## Point defects in crystals that contain silicon and their change in volume per atom and distance to the site's neighbours

The table lists the change in volume per atom and distance to the site's neighbours of 14 point defects in crystals that contain silicon, calculated with r2SCAN in VASP 6.6.1.

\begin{tabular}{lrrrr}
\hline
crystal & crystal structure & defect & change in volume (\%) & mean distance to neighbours (Å) \\
\hline
Si3Ge & Pmma & 25\% P & -2.3 & 2.3297 \\
Si3Ge2 & C2/m & 8.33\% Co & -1.6 & 2.2627 \\
ZrNi2Si2 & I4/mmm & Ta-doped, cell of 25 atoms & -1.5 & 2.9498 \\
Zr2TiPtSi4 & Pm & 25\% Nb & -1.0 & 3.0249 \\
Hf3Si2 & P4/mbm & Ti-doped, cell of 30 atoms & -0.8 & 2.7135 \\
Si & diamond & Ir-doped, cell of 54 atoms & -0.2 & 2.3187 \\
Si6GeSn4C & Pm & 16.7\% Al & -0.2 & 2.4827 \\
Zr2TiPdSi4 & Pm & 6.25\% Ge & 0.5 & 2.8549 \\
Si7Ge & Cm & 3.57\% Al & 0.8 & 2.4244 \\
SiGe & wurtzite & 25\% As & 0.9 & 2.4052 \\
Pd2Si & P-62m & 16.7\% Ga & 1.2 & 2.5416 \\
Si3C & P-4m2 & 3.33\% Sb & 1.6 & 2.4658 \\
Si5Ge7 & Cm & 10\% In & 2.3 & 2.5691 \\
PdPtSi2 & Pmc2\_1 & 25\% As, +2.4\% biaxial strain in the (010) plane & 2.3 & 2.6901 \\
\hline
\end{tabular}

The data give no clear sign that the distance to the site's neighbours depends on the change in volume per atom. The 3 crystals that contain palladium have a mean change in volume per atom of 1.3 %, compared with −0.2 % for the others.